For 8 crystals of space group Pm-3m that contain mercury, the density and lattice parameter a given here were computed with PBE, using VASP. The column of mean atomic masses is derived from the formulas and is independent of the calculations.

| crystal | mean atomic mass (u) | density (g/cm³) | a (Å) |
|---|---|---|---|
| Cd3HgO4 | 75.2 | 8.9 | 4.82 |
| YZn3Hg | 97.1 | 6.8 | 4.91 |
| Hg2Ge3 | 123.8 | 7.1 | 5.26 |
| Hg2Se3 | 127.6 | 7.1 | 5.33 |
| ZrHg3Sn | 162.3 | 8.8 | 5.35 |
| Pr4Hg | 152.8 | 6.2 | 5.90 |
| NaCa3Hg | 68.8 | 2.7 | 5.98 |
| HgS6 | 56.1 | 2.6 | 6.31 |

No crystal here exceeds HgS6 in lattice parameter a, and none falls below Cd3HgO4, whose value of 4.82 Å compares with 6.31 Å for HgS6. As a rule, though with exceptions, a crystal whose lattice parameter a is larger has a lower density. Not every pair follows it, however. For ZrHg3Sn the lattice parameter a is 5.35 Å and for YZn3Hg it is 4.91 Å, so ZrHg3Sn has the larger lattice parameter a, but its density of 8.8 g/cm³ is higher than the 6.8 g/cm³ found for YZn3Hg.